## Crystals that contain indium and their Fermi velocity and bulk modulus

Below you'll find the Fermi velocity and bulk modulus of 6 crystals that contain indium. Everything was calculated in SIESTA 5.4.2 at the AM05 level.

| crystal | mean Fermi velocity (×10⁵ m/s) | bulk modulus (GPa) |
|---|---|---|
| LiInS (P4/mmm) | 6.3 | 31.7 |
| LiInSe (P4/mmm) | 6.9 | 26.0 |
| LiInO (P4/mmm) | 7.3 | 73.0 |
| In2Ni (antifluorite) | 9.5 | 90.1 |
| InCu2Sb (P-6m2) | 10.3 | 86.6 |
| InAg3 (Cu3Au type) | 12.3 | 96.3 |

The highest Fermi velocity in the table belongs to InAg3, at 12.3 ×10⁵ m/s, and the lowest to LiInS, at 6.3 ×10⁵ m/s. In most cases, a crystal with a higher Fermi velocity also has a higher bulk modulus. LiInSe and LiInS don't follow the trend. The Fermi velocity of LiInSe is 6.9 ×10⁵ m/s, that of LiInS 6.3 ×10⁵ m/s, yet LiInSe has the lower bulk modulus: 26.0 GPa against 31.7 GPa. In the series LiInO 7.3 ×10⁵ m/s, LiInS 6.3 ×10⁵ m/s, LiInSe 6.9 ×10⁵ m/s, only one element changes down its group, but Fermi velocity goes up and down.